Calculated minimum direct gap and ionisation energy for 14 films that contain zinc. Method: r2SCAN. Code: unnamed code.

| crystal | crystal structure | film | minimum direct gap (eV) | ionisation energy (eV) |
|---|---|---|---|---|
| Ba2ZnAsN(010) | P2_1/m | 4.1 Å | 1.12 | 2.36 |
| ZnGeN2(11-20) | R3m | 9.7 Å | 0.54 | 5.42 |
| ZnCdTe2(11-20) | P3m1 | 13.3 Å | 1.94 | 5.50 |
| ZnBeTe2(110) | I-42d | 6.2 Å | 2.09 | 5.62 |
| ZnCdO2(11-20) | P3m1 | 13.5 Å | 0.86 | 5.69 |
| ZnHgSe2(100) | Pna2_1 | 10.7 Å | 1.20 | 5.74 |
| ZnHgTeSe(11-20) | P3m1 | 4.3 Å | 2.41 | 5.80 |
| Zn3Hg2Se5(100) | Imm2 | 8.2 Å | 1.55 | 5.82 |
| ZnGaAgSe3(010) | Cm | 8.0 Å | 1.98 | 5.88 |
| Zn2Cd3Se2S3(11-20) | R3m | 6.1 Å | 2.21 | 6.04 |
| ZnCd2S3(100) | C2 | 6.0 Å | 2.35 | 6.22 |
| Mg2ZnSe2S(100) | Cmc2_1 | 18.5 Å | 3.21 | 6.30 |
| TiZnO3(10-11) | R-3 | 8.4 Å | 3.14 | 6.92 |
| ZnMoO4(001) | P2/c | 4.9 Å | 3.68 | 8.14 |

ZnMoO4(001) has the largest minimum direct gap in the table, 3.68 eV. ZnGeN2(11-20) has the smallest, 0.54 eV. Most crystals here follow one pattern. The higher the ionisation energy, the larger the minimum direct gap. A few break it.

Zn3Hg2Se5(100) is an exception with respect to ZnBeTe2(110). Its ionisation energy is higher (5.82 eV against 5.62 eV), but its minimum direct gap is smaller (1.55 eV against 2.09 eV). Similar ionisation energy, different minimum direct gap: ZnCdO2(11-20) (5.69 eV, 0.86 eV) and ZnHgTeSe(11-20) (5.80 eV, 2.41 eV).